### A comparison of films with (11-20) faces by density of states near the Fermi level and work function

The table below lists the density of states near the Fermi level and work function of 9 films with (11-20) faces, all of which I calculated with r2SCAN in the unnamed plane-wave code. All structures were taken from an earlier relaxation with PBEsol.

```
crystal            crystal structure                    film  DOS within 0.2 eV of the Fermi level (states/eV per atom)  work function (eV)
TiTaCN(11-20)                    R3m                   7.7 Å                                                      0.380               3.536
Ti4HgPbC2(11-20)               P-6m2                   4.7 Å                                                      0.626               3.541
Zr3W2MoC6(11-20)                   –  9 Å, Mo at the surface                                                      0.533               3.733
AlNiCu(11-20)                   P3m1                   6.7 Å                                                      0.614               4.429
TiTaAl2Ru4(11-20)               R-3m                   6.4 Å                                                      0.584               4.569
TiNbAl2Ru4(11-20)               R-3m                   8.6 Å                                                      0.510               4.587
SnTeSe(11-20)                   P3m1                   4.1 Å                                                      0.625               4.825
Si2GeC(11-20)                    R3m                   5.1 Å                                                      0.270               4.929
CoNiSi4(11-20)                  R-3m                   5.7 Å                                                      0.540               4.950
```

As far as this table shows, the density of states near the Fermi level does not follow the work function in any obvious way. The density of states near the Fermi level ranges from 0.270 states/eV per atom for Si2GeC(11-20) to 0.626 states/eV per atom for Ti4HgPbC2(11-20). Averaged over the 4 crystals that contain carbon, the density of states near the Fermi level is 0.452 states/eV per atom. For the remaining crystals the average is 0.575 states/eV per atom. A similar work function does not mean a similar density of states near the Fermi level here. Si2GeC(11-20) and CoNiSi4(11-20) have work functions of 4.929 eV and 4.950 eV, but densities of states near the Fermi level of 0.270 states/eV per atom and 0.540 states/eV per atom.